Crystals of space group Pm: volume per atom, density of states near the Fermi level and density

optB88-vdW calculations in CP2K 2026.2 supply the volume per atom, density of states near the Fermi level and density for the 12 crystals of space group Pm of this table.

| crystal | volume per atom (Å³) | DOS within 0.2 eV of the Fermi level (states/eV per atom) | density (g/cm³) |
|---|---|---|---|
| Fe3NiP4 | 11.777 | 0.4 | 6.17 |
| Ni4SiGe3 | 13.660 | 0.3 | 7.31 |
| Co2Pt2Si3Ge | 14.057 | 0.2 | 9.82 |
| V3WSi2Ge2 | 14.607 | 0.7 | 7.65 |
| Ni2PdPtSiGe3 | 15.250 | 0.3 | 9.05 |
| CoPd3Si2Ge2 | 15.297 | 0.3 | 7.87 |
| ZrNb2RuSi4 | 15.751 | 0.6 | 6.46 |
| ZrNb2IrSi4 | 15.857 | 0.6 | 7.61 |
| Pt4SiGe3 | 16.961 | 0.3 | 12.56 |
| Zr3TaSi2Ge2 | 17.931 | 0.4 | 7.59 |
| Zr3NbSi2Ge2 | 18.005 | 0.4 | 6.55 |
| PdPtTe2S2 | 22.317 | 0.2 | 7.70 |

The density and the volume per atom vary here without a clear connection. The density of a crystal follows from the mean atomic mass over the volume per atom. A mass in u divided by a volume in Å³, times 1.6605, yields the density in g/cm³. The density hardly separates ZrNb2IrSi4 from PdPtTe2S2 (7.61 g/cm³ against 7.70 g/cm³), while the volume per atom does (15.857 Å³ against 22.317 Å³). A mean volume per atom of 13.562 Å³ holds for the 3 crystals that contain nickel, and one of 16.754 Å³ for the others. The largest volume per atom is found for PdPtTe2S2 and the smallest for Fe3NiP4, with 22.317 Å³ and 11.777 Å³.